The values of work function and mean nearest-neighbour distance shown here for 13 sheets that contain sulfur were obtained from calculations with PBEsol, run in GPAW 26.7.0.

```
crystal        work function (eV)  mean nearest-neighbour distance (Å)
Ti3SnS8                     6.018                                 2.43
Hf2MoS6                     5.697                                 2.47
Ti4SeS7                     5.671                                 2.41
Hf2MoSnS8                   5.864                                 2.48
TiTeS                       5.086                                 2.52
ReSnS4                      5.586                                 2.40
MnAsS3                      5.147                                 2.32
HfTiSe2S2                   5.506                                 2.50
Zr2Hf2Te3SeS4               5.143                                 2.63
Ti2Sn2Se7S                  5.767                                 2.53
ZrTi3Se4S4                  5.455                                 2.46
Zr3Te4S2                    5.033                                 2.68
ReWMoS6                     4.033                                 2.39
```

Of all the entries, Zr3Te4S2 reaches the largest mean nearest-neighbour distance and MnAsS3 the smallest, with 2.68 Å and 2.32 Å respectively. Knowing the work function of a crystal in this set says little about its mean nearest-neighbour distance.